Density and mean nearest-neighbour distance of crystals that contain sulfur

For 8 crystals that contain sulfur, the table reports density and mean nearest-neighbour distance as obtained from calculations with LDA. These calculations were carried out in SIESTA. The mean atomic mass requires no calculation beyond the formula of each crystal.

| crystal | structure | density (g/cm³) | mean atomic mass (u) | mean nearest-neighbour distance (Å) |
|---|---|---|---|---|
| ZrSn3S8 | P2/m | 4.515 | 58.7 | 2.563 |
| Cu3S4 | Fd-3m | 4.794 | 45.6 | 2.238 |
| TiSn3Se4S4 | C2/m | 5.048 | 70.7 | 2.542 |
| In4Te2SeS | Pm | 5.579 | 103.2 | 2.654 |
| Sb2TeSeS | R3m | 6.046 | 96.4 | 2.860 |
| ZrWTe2S2 | Pm | 7.178 | 99.1 | 2.566 |
| CdPb3S4 | R-3m | 7.538 | 107.8 | 2.848 |
| Pt3WSe7S | P3m1 | 9.445 | 112.8 | 2.502 |

The density ranges from 4.515 g/cm³ for ZrSn3S8 to 9.445 g/cm³ for Pt3WSe7S. The data show a tendency for the mean atomic mass and the density to move together. A crystal with a higher mean atomic mass mostly has a higher density. The trend does not hold for ZrSn3S8 relative to Cu3S4. The mean atomic mass is higher for ZrSn3S8 (58.7 u) than for Cu3S4 (45.6 u). The density of ZrSn3S8 (4.515 g/cm³) is nonetheless lower than that of Cu3S4 (4.794 g/cm³). Although the atoms of ZrSn3S8 are heavier than those of Cu3S4, ZrSn3S8 is less dense. The reason is its volume per atom of 21.57 Å³, compared with 15.78 Å³. Density is mean atomic mass divided by this volume.